Below are 11 crystals that contain tantalum with their band gap, formation energy and reflectance at 589 nm, calculated with r2SCAN using VASP 6.6.1. Mean atomic masses were taken from the formulas rather than calculated.

\begin{tabular}{lrrrr}
\hline
crystal & band gap (eV) & formation energy (eV/atom) & reflectance at 589 nm (\%) & mean atomic mass (u) \\
\hline
Sr2TaAlO6 (Fm-3m) & 4.1 & -3.41 & 12.6 & 48 \\
ScTaSn2O6 (Fm-3m) & 2.2 & -2.42 & 24.1 & 56 \\
Ta2ZnO6 (P4\_2/mnm) & 3.4 & -2.81 & 16.6 & 58 \\
Ta3NbAl12 (Im-3m) & 0.0 & -0.23 & 62.3 & 60 \\
Ta2PdO6 (Cmmm) & 0.0 & -2.37 & 14.1 & 63 \\
Ta2PdO6 (P4\_2/mnm) & 0.0 & -2.41 & 22.0 & 63 \\
Zr2TiTaN2 (Amm2) & 0.0 & -1.30 & 49.2 & 73 \\
Ba2TaBiO6 (C2/m) & 2.8 & -2.81 & 16.7 & 76 \\
Ta2PbBi2O9 (I4/mmm) & 2.2 & -2.27 & 19.4 & 81 \\
TaP (I4\_1md) & 0.0 & -1.01 & 47.4 & 106 \\
Ta7Ag (Im-3m) & 0.0 & 0.15 & 61.4 & 172 \\
\hline
\end{tabular}

Crystals with a higher formation energy tend to have a higher reflectance at 589 nm as well. Ta2PdO6 (Cmmm) and ScTaSn2O6 go against this. Ta2PdO6 (Cmmm) has the higher formation energy (-2.37 eV/atom against -2.42 eV/atom), yet its reflectance at 589 nm is lower (14.1 % against 24.1 %).

Crystals that contain oxygen (7 of them) average 17.9 % in reflectance at 589 nm, against 55.1 % for the remainder. The highest reflectance at 589 nm belongs to Ta3NbAl12 (62.3 %), the lowest reflectance at 589 nm to Sr2TaAlO6 (12.6 %).

These calculations do not show whether all of these crystals can be made. Some of them exist only on paper.